# Calculated electron affinity, ionisation energy and band gap for sheets that contain sulfur

For 12 sheets that contain sulfur I calculated the electron affinity, ionisation energy and band gap with r2SCAN, using VASP. The results are in the table below. Structure relaxation was done earlier with PBE+D3(BJ), and I kept those structures here.

| crystal | form | electron affinity (eV) | ionisation energy (eV) | band gap (eV) |
|---|---|---|---|---|
| Pt5Se8S2 | 2 layers | 4.694 | 5.14 | 0.4 |
| MoS2 | turned 180°, S over a hollow | 4.229 | 5.59 | 1.4 |
| WS2 | turned 180°, S over S | 3.888 | 5.67 | 1.8 |
| HfS3 | 2 layers | 4.785 | 6.19 | 1.4 |
| InS | 2 layers | 4.513 | 6.39 | 1.9 |
| Hf3TiS8 | 2 layers | 5.580 | 6.49 | 0.9 |
| GaS | single layer | 3.693 | 6.57 | 2.9 |
| HfS2 | 3 layers | 5.198 | 6.64 | 1.4 |
| ZrS2 | parallel, S over a deeper S | 5.366 | 6.69 | 1.3 |
| TiSn2S6 | single layer | 5.830 | 6.70 | 0.9 |
| ZrSnS4 | single layer | 6.281 | 6.86 | 0.6 |
| SnS2 | 2 layers | 5.218 | 7.05 | 1.8 |

The highest ionisation energy in the table belongs to SnS2 (7.05 eV), the lowest to Pt5Se8S2 (5.14 eV). Crystals with a larger electron affinity mostly have a higher ionisation energy as well, though not in every case.

One exception is Pt5Se8S2: its electron affinity is larger than that of GaS (4.694 eV against 3.693 eV), yet its ionisation energy is lower (5.14 eV against 6.57 eV). For Pt5Se8S2 the electron affinity is 4.694 eV and for HfS3 it is 4.785 eV, nearly the same, while the ionisation energy is 5.14 eV for Pt5Se8S2 and 6.19 eV for HfS3. For the crystals that contain tin, 3 in all, the ionisation energy averages 6.87 eV. For the remaining ones it averages 6.15 eV.